### Calculated minimum direct gap, effective electron mass and effective hole mass of crystals of space group P4/nmm

This table summarises the minimum direct gap, effective electron mass and effective hole mass of 6 crystals of space group P4/nmm. Each value comes from an LDA calculation run in FLEUR. Structural relaxation was carried out separately, using PBEsol, before the properties were calculated.

<table>
<tr><th>crystal</th><th>minimum direct gap (eV)</th><th>electron mass (mₑ)</th><th>hole mass (mₑ)</th></tr>
<tr><td>SrClF</td><td>5.58</td><td>0.5</td><td>1.41</td></tr>
<tr><td>BaBrF</td><td>4.57</td><td>0.5</td><td>1.02</td></tr>
<tr><td>NaLaSO</td><td>3.07</td><td>0.5</td><td>0.74</td></tr>
<tr><td>ZnPbO2</td><td>1.09</td><td>0.3</td><td>0.77</td></tr>
<tr><td>NaMgAs</td><td>0.90</td><td>0.1</td><td>0.23</td></tr>
<tr><td>BaCdAsF</td><td>0.83</td><td>0.2</td><td>0.34</td></tr>
</table>

SrClF tops the table for minimum direct gap with 5.58 eV, while BaCdAsF comes last with 0.83 eV. As a rule, though not in every case, the effective hole mass is larger where the minimum direct gap is larger. For NaLaSO and ZnPbO2 the pattern is reversed: NaLaSO has the larger minimum direct gap (3.07 eV vs 1.09 eV) but the smaller effective hole mass (0.74 mₑ vs 0.77 mₑ). The mean minimum direct gap is 3.66 eV among the 3 crystals that contain fluorine and 1.69 eV among the rest.